## Crystals of space group C2/m and their band gaps

The band gaps of 11 crystals of space group C2/m were computed with r2SCAN in VASP 6.6.1. The table collects the results. The crystal structures had been relaxed beforehand with PBE. Unlike the other columns, the mean atomic mass comes from the formula, not from the calculations.

```
crystal     band gap (eV)  mean atomic mass (u)
V5WN6                 0.0                  43.5
ZrSi3O8               3.6                  25.3
Zr2TiSiO8             1.8                  32.2
Sc2Al3GaN6            2.2                  27.1
Se                    0.0                  79.0
Sc4GaN5               0.8                  32.0
YSc5N6                0.4                  33.1
ZrTa2C3               0.0                  81.5
Te                    0.0                 127.6
Ba2ZrRuO6             0.3                  56.3
Pt6SiGe3              0.0                 141.6
```

There is a tendency for the mean atomic mass to decrease as the band gap increases. For Zr2TiSiO8 and Sc4GaN5 the order is not as expected. Zr2TiSiO8 has a larger band gap (1.8 eV against 0.8 eV) and a higher mean atomic mass (32.2 u against 32.0 u). Averaged over the 3 crystals that contain oxygen, the band gap is 1.9 eV. The other crystals average 0.4 eV.